# Results for crystals that contain magnesium: band gaps

We calculated the band gaps of 10 crystals that contain magnesium with r2SCAN+rVV10, using VASP, and collected the results in this table. The structures used here come from an earlier relaxation with PBEsol. The mean atomic mass column comes straight from the chemical formula, not from the calculations. Not all of these crystals are necessarily possible to make. Calculations of this kind can't tell, and some of them exist only on paper.

| crystal | band gap (eV) | mean atomic mass (u) |
|---|---|---|
| MgF2 (P4_2/mnm) | 7.91 | 20.77 |
| Mg2CdS3 (Cmc2_1) | 3.20 | 42.87 |
| MgZnO2 (Pmc2_1) | 2.58 | 30.42 |
| BaSrMg4Sb4 (P2/m) | 1.11 | 80.92 |
| SrYbMg4Sb4 (P2/m) | 0.92 | 84.49 |
| CaMg (CsCl type) | 0.00 | 32.19 |
| BaMg2Pb2 (P4/nmm) | 0.00 | 120.07 |
| MgPb (Pmma) | 0.00 | 115.75 |
| MgHfSi (P6_3/mmc) | 0.00 | 76.96 |
| Y2MgAlIr2 (Pmma) | 0.00 | 102.26 |

The mean atomic mass and the band gap mostly move in opposite directions, so a higher mean atomic mass usually means a smaller band gap. BaSrMg4Sb4 doesn't follow this tendency: its mean atomic mass is higher than that of CaMg (80.92 u against 32.19 u), yet its band gap is larger (1.11 eV against 0.00 eV). SrYbMg4Sb4 and MgHfSi also go against the trend. SrYbMg4Sb4 has the higher mean atomic mass (84.49 u against 76.96 u), yet its band gap is larger (0.92 eV against 0.00 eV).